## Densities of states near the Fermi level of crystals that contain tantalum

We calculated the densities of states near the Fermi level of 15 crystals that contain tantalum. The method was TPSS, and the runs were done in VASP. One point on the geometry. The structures come from an earlier relaxation with r2SCAN. The mean atomic mass is given by the composition. The calculations do not produce it.

```
crystal,mean atomic mass (u),DOS within 0.2 eV of the Fermi level (states/eV per atom)
ZrTaV2Si4 (Pmm2),60.80,0.67
TaMoCN (R-3m),75.73,0.38
Ti3TaSi2Ge2 (Pmmm),65.75,0.60
TaW3Si5 (Cm),96.99,0.38
TaNb3AsP3 (Cm),78.44,0.14
TaSiC2 (P3m1),58.26,0.21
TaAl (P3m1),103.97,0.72
TaFePb2O6 (P4/mmm),74.72,0.25
TaNb3VN5 (R3m),58.06,0.55
Zr3TaGe2C2 (Cmm2),77.99,0.51
Ti2Ta2NbC5 (R3m),61.06,0.31
Ta3Mo (Cmcm),159.70,1.02
Ti4TaC2N3 (R3m),43.85,0.38
Ca2TaFeO6 (P4/mmm),41.29,0.28
TaW2Si6 (C2/m),79.68,0.24
```

In the table, Ta3Mo has the highest density of states near the Fermi level. That value is 1.02 states/eV per atom. At the other end sits TaNb3AsP3, with 0.14 states/eV per atom. Put the density of states near the Fermi level next to the mean atomic mass. No clear pattern shows up in this set.